# Crystals of space group P3m1 and their effective hole mass, effective electron mass and formation energy

For 6 crystals of space group P3m1, the effective hole mass, effective electron mass and formation energy given below were obtained from WC calculations carried out in Quantum ESPRESSO 7.5.

```json
[
  {"crystal": "HgPbSe2", "hole mass (mₑ)": 0.5, "electron mass (mₑ)": 0.119, "formation energy (eV/atom)": -0.209},
  {"crystal": "ZnSiN2", "hole mass (mₑ)": 0.6, "electron mass (mₑ)": 0.225, "formation energy (eV/atom)": -0.586},
  {"crystal": "MgPbSeS", "hole mass (mₑ)": 0.6, "electron mass (mₑ)": 0.417, "formation energy (eV/atom)": -0.765},
  {"crystal": "MgCdSeS", "hole mass (mₑ)": 0.5, "electron mass (mₑ)": 0.157, "formation energy (eV/atom)": -0.939},
  {"crystal": "CaMg2AsP", "hole mass (mₑ)": 0.3, "electron mass (mₑ)": 0.381, "formation energy (eV/atom)": -0.973},
  {"crystal": "SrMg2AsP", "hole mass (mₑ)": 0.3, "electron mass (mₑ)": 0.366, "formation energy (eV/atom)": -0.985}
]
```

Among these crystals, HgPbSe2 has the highest formation energy (-0.209 eV/atom) and SrMg2AsP the lowest formation energy (-0.985 eV/atom). A higher formation energy is, for most entries, accompanied by a larger effective hole mass. This does not apply to every pair. HgPbSe2 has a higher formation energy than MgPbSeS (-0.209 eV/atom and -0.765 eV/atom) and nevertheless a smaller effective hole mass (0.5 mₑ and 0.6 mₑ).